**Worked example with crystals that contain oxygen: mean nearest-neighbour distance, formation energy and effective electron mass**

The table below lists the mean nearest-neighbour distance, formation energy and effective electron mass of 12 crystals that contain oxygen, all calculated with LDA in VASP.

| crystal | structure | mean nearest-neighbour distance (Å) | formation energy (eV/atom) | electron mass (mₑ) |
|---|---|---|---|---|
| Mg2HfGeO6 | R3 | 1.941 | -3.05 | 0.494 |
| ZrSnPb2O6 | P4mm | 2.122 | -2.29 | 0.337 |
| AlInCdO4 | R3m | 1.980 | -2.23 | 0.238 |
| LaAlO3 | P3m1 | 2.042 | -3.15 | 0.388 |
| ZrTi2Pb3O9 | Cmmm | 2.073 | -2.71 | 0.656 |
| BaHf2PbO6 | I4mm | 2.162 | -3.37 | 0.403 |
| Mg2GeSnO6 | R3 | 1.941 | -2.52 | 0.327 |
| SrCaSn2O6 | Imm2 | 2.109 | -2.64 | 0.376 |
| La2HfPbO6 | P2_1/c | 2.154 | -3.32 | 0.811 |
| Ba2HfSi2O8 | P4bm | 1.816 | -3.44 | 0.494 |
| ZrHf2Si2SnO12 | C2 | 1.753 | -3.03 | 0.899 |
| ZrHfO4 | P-4m2 | 2.063 | -3.93 | 0.766 |

The largest effective electron mass belongs to ZrHf2Si2SnO12, at 0.899 mₑ. At the other end sits AlInCdO4, whose effective electron mass of 0.238 mₑ is the smallest in the table. As a general pattern, the formation energy tends to be lower where the effective electron mass is larger. Some crystals may not follow it. Exceptions do occur, such as ZrHf2Si2SnO12 compared with Ba2HfSi2O8. With 0.899 mₑ against 0.494 mₑ, ZrHf2Si2SnO12 has the larger effective electron mass, but its formation energy (-3.03 eV/atom) is higher than that of Ba2HfSi2O8 (-3.44 eV/atom). Another counterexample comes from ZrTi2Pb3O9 and LaAlO3. If you look at the effective electron mass, ZrTi2Pb3O9 has the larger value (0.656 mₑ against 0.388 mₑ). Now look at the formation energy. Here ZrTi2Pb3O9 has -2.71 eV/atom and LaAlO3 has -3.15 eV/atom, so the formation energy of ZrTi2Pb3O9 is higher than that of LaAlO3. Of the crystals listed, 6 contain hafnium. Their mean effective electron mass is 0.645 mₑ, while the others have a mean of 0.387 mₑ.